For 11 crystals that contain iron, we calculated mean nearest-neighbour distance, maximum atomic spin moment and density with PBEsol as implemented in VASP 6.6.1, and the results are collected below.

<table>
<tr><th>crystal</th><th>structure</th><th>mean nearest-neighbour distance (Å)</th><th>max. spin moment of an atom (μB)</th><th>density (g/cm³)</th></tr>
<tr><td>Fe2Co3Pt3</td><td>P-4m2</td><td>2.57</td><td>2.925</td><td>14.444</td></tr>
<tr><td>Fe2CoNi2Pd3</td><td>Amm2</td><td>2.55</td><td>2.982</td><td>10.197</td></tr>
<tr><td>FeCo3Cu3Mo</td><td>P-4m2</td><td>2.49</td><td>2.772</td><td>9.535</td></tr>
<tr><td>FeCoNiCu</td><td>Pmn2_1</td><td>2.45</td><td>2.498</td><td>9.101</td></tr>
<tr><td>MnFeCoNi5</td><td>Pmm2</td><td>2.45</td><td>3.084</td><td>8.993</td></tr>
<tr><td>FeCo</td><td>Cmme</td><td>2.41</td><td>2.419</td><td>8.781</td></tr>
<tr><td>Ba3FeN3</td><td>P6_3/m</td><td>2.19</td><td>1.446</td><td>5.531</td></tr>
<tr><td>Sr2FeSnO6</td><td>P4/mmm</td><td>2.07</td><td>2.821</td><td>6.034</td></tr>
<tr><td>Hf2NbFeO8</td><td>Cmm2</td><td>2.00</td><td>3.983</td><td>7.489</td></tr>
<tr><td>AlFe2SbO6</td><td>R3</td><td>1.96</td><td>3.590</td><td>5.630</td></tr>
<tr><td>LiHf2FeO6</td><td>Amm2</td><td>1.95</td><td>3.902</td><td>6.404</td></tr>
</table>

There is a clear tendency in the table for a larger mean nearest-neighbour distance to come with a higher density. Look at Ba3FeN3 and LiHf2FeO6 to see that the rule is not strict: Ba3FeN3 has a larger mean nearest-neighbour distance (2.19 Å against 1.95 Å), but a lower density (5.531 g/cm³ against 6.404 g/cm³).

With mean nearest-neighbour distances of 2.57 Å and 2.55 Å, Fe2Co3Pt3 and Fe2CoNi2Pd3 are almost alike in this respect, yet their densities differ clearly (14.444 g/cm³ and 10.197 g/cm³). Of all entries, Fe2Co3Pt3 has the highest density, at 14.444 g/cm³, and Ba3FeN3 the lowest, at 5.531 g/cm³. Averaged over the 6 crystals that contain cobalt, the density is 10.175 g/cm³, compared with 6.218 g/cm³ for the rest.

Not every crystal in this list is known to be makeable, and some exist only on paper. Calculations of this kind cannot settle that.